For 13 crystals of two elements, the maximum atomic spin moments were calculated with r2SCAN in the unnamed plane-wave code. The values are collected in the following table. The crystal structures used in these calculations had previously been relaxed with PBEsol. The mean atomic mass in the table is not a calculated result but follows directly from the chemical formula.

```
crystal   structure  max. spin moment of an atom (μB)  mean atomic mass (u)
FeHg13         C2/m                             3.003                190.25
CoPt      CsCl type                             2.184                127.01
FeSb2          Pa-3                             2.042                 99.79
TaCo2      P6_3/mmc                             1.456                 99.61
CuRu3    Cu3Au type                             0.957                 91.69
CrTe      NiAs type                             3.671                 89.80
CoPd        WC type                             2.152                 82.68
Co2Rh         P-3m1                             2.013                 73.59
MoO2         rutile                             1.160                 42.65
FeB            Pnma                             1.851                 33.33
Co2N3         P-3m1                             1.486                 31.98
VO2        P4_2/mnm                             0.879                 27.65
TiBe3          R-3m                             0.752                 18.73
```

The table shows a tendency for the maximum atomic spin moment to be larger in crystals whose mean atomic mass is higher. The comparison of CuRu3 with FeB departs from the trend: the mean atomic mass is 91.69 u for CuRu3 and 33.33 u for FeB, but the maximum atomic spin moment is 0.957 μB and 1.851 μB, so CuRu3 has the smaller value.